## The Debye temperature and formation energy of crystals that contain ruthenium

The table below lists the Debye temperature and formation energy of 14 crystals that contain ruthenium, all calculated with PET-OMat-S in UPET.

```
crystal	structure	elastic Debye temperature (K)	formation energy (eV/atom)
Ni4Pt3RuSi8	Pm	365.67	-0.5526
Al4RhRu3	Im-3m	495.83	-0.7612
NiPdRuSi6	Imm2	281.86	-0.3234
TaCoAgRu	Pmmm	387.22	0.0662
Al4NiCuRhRu	Pm	461.12	-0.6770
TiRu	CsCl type	485.61	-0.7451
NiAg2Ru	P4/mmm	266.17	0.4780
ZrCoRuSi2	I-4m2	482.35	-0.7694
Ti3Ru2Mo	P4/mmm	405.51	-0.5242
NiPdPtRu	Pmmm	351.85	0.1351
IrRu5WMo	Amm2	429.30	-0.1494
Ni2RuSi6	I4/mmm	371.16	-0.3590
AlRhRuW	P4mm	432.36	-0.4755
CoPdRuSi6	Imm2	435.53	-0.3579
```

The Debye temperature and the formation energy largely run against each other here: a higher Debye temperature usually comes with a lower formation energy. Compare IrRu5WMo and Ni4Pt3RuSi8. IrRu5WMo has the higher Debye temperature, 429.30 K against 365.67 K, yet the formation energy of IrRu5WMo, at -0.1494 eV/atom, is higher than the -0.5526 eV/atom of Ni4Pt3RuSi8. Of the crystals listed, 3 contain aluminium. Their formation energy averages -0.6379 eV/atom, against -0.2820 eV/atom for the remaining ones.

It should be kept in mind that calculations like these do not show whether each of these crystals can be made, and some have so far existed only on paper.